### Maximum atomic spin moment and gap between filled and empty levels of point defects in crystals that contain oxygen

Using VASP, the maximum atomic spin moment and gap between filled and empty levels were calculated at the r2SCANh level for 15 point defects in crystals that contain oxygen, and the values are summarised in the following table. The geometries were taken from earlier relaxations performed with r2SCAN.

\begin{tabular}{lrrrr}
\hline
crystal & crystal structure & defect & max. spin moment of an atom (μB) & gap between filled and empty levels (eV) \\
\hline
Zn4GeSnO8 & F-43m & Sn-on-Zn antisite, cell of 28 atoms & 0.00 & 0.00 \\
Ta2O5 & C2/c & O vacancy (site 2 of 3), cell of 27 atoms & 0.00 & 1.14 \\
ZrHfO4 & I-4m2 & 20\% Y & 0.15 & 0.00 \\
LaAsO4 & I4\_1/a & Ge-doped, cell of 24 atoms & 0.19 & 0.00 \\
Na2MgC2O6 & R-3 & Pb-doped, cell of 44 atoms & 0.20 & 1.72 \\
K2Al2Sb2O7 & P-3m1 & Si-doped, cell of 26 atoms & 0.24 & 2.79 \\
CaWO4 & I4\_1/a & V-doped, cell of 24 atoms & 0.25 & 0.00 \\
In2Si2O7 & C2/m & Pb-doped, cell of 33 atoms & 0.29 & 1.04 \\
ZnCdO2 & P3m1 & Cd vacancy (site 1 of 3), cell of 35 atoms & 0.42 & 0.00 \\
Zr2HfTiO8 & Cmmm & N-doped, cell of 24 atoms & 0.54 & 2.17 \\
ScGa2InO6 & R3 & Ga vacancy (site 2 of 2), cell of 39 atoms & 0.57 & 1.50 \\
ZrHf3O8 & Amm2 & Nb-doped, cell of 24 atoms & 0.78 & 1.35 \\
Zn2Ni3O8 & P6\_3mc & Zn interstitial, cell of 27 atoms & 0.94 & 1.04 \\
BaTiSi3O9 & P-6c2 & Ti interstitial, cell of 29 atoms & 2.26 & 0.63 \\
BaSrHf2O6 & Cmmm & 25\% Fe & 3.73 & 0.00 \\
\hline
\end{tabular}

No clear relationship between the gap between filled and empty levels and the maximum atomic spin moment is apparent in this table.